Computed effective hole mass and band gap for crystals that contain arsenic

Below are PBE+D3(BJ) values of effective hole mass and band gap for 10 crystals that contain arsenic, all calculated with CP2K. All calculations used structures relaxed beforehand with PBEsol.

| crystal | structure | hole mass (mₑ) | band gap (eV) |
|---|---|---|---|
| Mg2As2O7 | C2/m | 1.39 | 3.14 |
| Mg6AsP3 | R-3m | 0.44 | 0.62 |
| Al5As2P3 | Cm | 0.31 | 1.48 |
| Al4Ga2As5P | P3m1 | 0.22 | 1.06 |
| Al4Sb3As | P-43m | 0.18 | 0.78 |
| AlIn4AsP4 | Imm2 | 0.15 | 0.79 |
| Ga3In3AsP5 | Cm | 0.13 | 0.45 |
| Al2GaSb2As | Imm2 | 0.13 | 0.57 |
| AlIn5As2P4 | Cm | 0.11 | 0.52 |
| AlIn5As3P3 | P3m1 | 0.09 | 0.35 |

A larger band gap mostly goes with a larger effective hole mass, though not in every case. The trend does not hold for Al4Ga2As5P and Mg6AsP3, among others: Al4Ga2As5P has the larger band gap of the two (1.06 eV against 0.62 eV) but a smaller effective hole mass (0.22 mₑ against 0.44 mₑ). The band gap is largest for Mg2As2O7, at 3.14 eV, and smallest for AlIn5As3P3, at 0.35 eV. For the 4 crystals that contain indium, the mean band gap comes to 0.53 eV. The other crystals average 1.27 eV.